**Overview of crystals of space group I-4m2 with calculated effective electron mass and bulk modulus**

We calculate the effective electron mass and bulk modulus of 8 crystals of space group I-4m2 with LDA, using VASP, and collect the values in the table below.

```
crystal      electron mass (mₑ)  bulk modulus (GPa)
YTaSi2O8                    1.8                 232
ZrHfGe2O8                   0.5                 226
Zn5TeS4                     0.1                  78
Mg2CdHg2Se5                 0.1                  54
SnSiO4                      0.3                 199
ScTaSi2O8                   1.6                 247
ZrHfSiGeO8                  1.3                 233
Ga5SbAs2P2                  0.1                  75
```

Ranking the crystals by effective electron mass and by bulk modulus gives broadly similar orders, with a larger effective electron mass usually meaning a higher bulk modulus. YTaSi2O8 departs from this tendency: its effective electron mass is larger than that of ScTaSi2O8 (1.8 mₑ against 1.6 mₑ), yet its bulk modulus is lower (232 GPa against 247 GPa).